## Maximum zone-centre phonon frequency without LO shift, mean nearest-neighbour distance and band gap computed for crystals that contain strontium

The table below gives the maximum zone-centre phonon frequency without LO shift, mean nearest-neighbour distance and band gap of 9 crystals that contain strontium. All values come from PBE calculations carried out in the unnamed code.

```
crystal     structure  max. phonon at Γ, no LO shift (cm⁻¹)  mean nearest-neighbour distance (Å)  band gap (eV)
SrHg        CsCl type                                  82.2                               3.4737            0.0
SrLi2Ta2S7     I4/mmm                                 388.3                               2.4936            0.0
BaSr2Sn3O9      P-3m1                                 749.4                               2.2235            0.8
Sr3Ti2SnO9     P4/mmm                                 760.5                               2.1374            1.9
Sr2ZrMnO6      P4/mmm                                 775.8                               2.1169            0.0
Sr2NbAlO6      P4/mmm                                 725.7                               2.1006            0.6
Sr2HfTiO6        Pmm2                                 746.4                               2.0940            2.6
SrSb2O6         P-31m                                 621.2                               2.0845            2.8
Sr2ZrTiO6        Amm2                                 738.3                               2.0714            2.9
```

For Sr2NbAlO6 the mean nearest-neighbour distance is 2.1006 Å, for Sr2HfTiO6 it is 2.0940 Å, almost the same. The band gap, in contrast, differs clearly: 0.6 eV and 2.6 eV. The mean nearest-neighbour distance and the band gap largely run against each other: where the mean nearest-neighbour distance is larger, the band gap is usually smaller. One exception concerns BaSr2Sn3O9 and Sr2ZrMnO6: BaSr2Sn3O9 has the larger mean nearest-neighbour distance, 2.2235 Å compared with 2.1169 Å, but its band gap, 0.8 eV, is larger than the 0.0 eV of Sr2ZrMnO6. Likewise, Sr3Ti2SnO9 reaches a larger mean nearest-neighbour distance than Sr2NbAlO6 (2.1374 Å versus 2.1006 Å) and still has a larger band gap, with 1.9 eV against 0.6 eV. The 3 crystals that contain titanium have a mean band gap of 2.5 eV, the others one of 0.7 eV. Whether every crystal considered here can be made lies beyond what such calculations show. A few exist only on paper.